## Effective electron mass and band gap of crystals of space group P3m1

PySCF calculations with PBE give the effective electron mass and band gap listed here for 9 crystals of space group P3m1.

```
crystal   electron mass (mₑ)  band gap (eV)
YScO3                  0.977           3.57
GdScO3                 0.961           3.46
LiAgCl2                0.413           2.32
LiAuCl2                0.347           1.22
Si7Ge5                 0.296           0.50
ScBiO3                 0.283           1.19
YAl2GaN4               0.247           2.10
Zn3CdS4                0.153           1.48
Zn3CdTe4               0.073           0.83
```

The band gap is largest for YScO3, at 3.57 eV, and smallest for Si7Ge5, at 0.50 eV. The band gap and the effective electron mass tend to rise together: a larger band gap mostly comes with a larger effective electron mass. The trend fails for Zn3CdS4 against Si7Ge5. Band gap: 1.48 eV and 0.50 eV. Effective electron mass: 0.153 mₑ and 0.296 mₑ. So Zn3CdS4 has the larger band gap, yet its effective electron mass is smaller. YAl2GaN4 is also an exception. Its band gap is larger than that of LiAuCl2 (2.10 eV against 1.22 eV), yet its effective electron mass is smaller (0.247 mₑ against 0.347 mₑ). Among the 3 crystals that contain oxygen, the mean band gap is 2.74 eV. Among the others it is 1.41 eV. Band gaps from PBE are usually smaller than measured ones.